For 15 crystals of space group Pm-3m I ran r2SCAN calculations in VASP 6.6.1. The table shows the resulting Young's modulus and volume per atom.

```
crystal   Young's modulus (GPa)  volume per atom (Å³)
Mg3ZnO4                   295.3                 9.387
YB6                       227.0                 9.775
Ti3TaC4                   498.1                10.436
Ta4C3N                    539.5                11.028
Hf3CrN4                   439.0                11.124
TaO                       439.8                12.473
Ti3SnC                     58.7                15.184
ScMn3S4                   128.1                17.589
Li4IBr3                    36.0                22.195
Y3TlC                     165.1                23.668
Sr3PbO                     90.8                27.798
Ca3AsBr3                   62.5                29.771
Ba3SnO                     68.1                32.643
Sr3AsBr3                   51.6                34.990
K4I3Cl                     18.2                41.845
```

I see a tendency for a higher Young's modulus to come with a smaller volume per atom, with a few entries that don't follow it. It doesn't hold for every pair. For Ba3SnO I get a Young's modulus of 68.1 GPa and a volume per atom of 32.643 Å³, for Li4IBr3 a Young's modulus of 36.0 GPa and a volume per atom of 22.195 Å³, so Ba3SnO has the higher Young's modulus but its volume per atom is larger.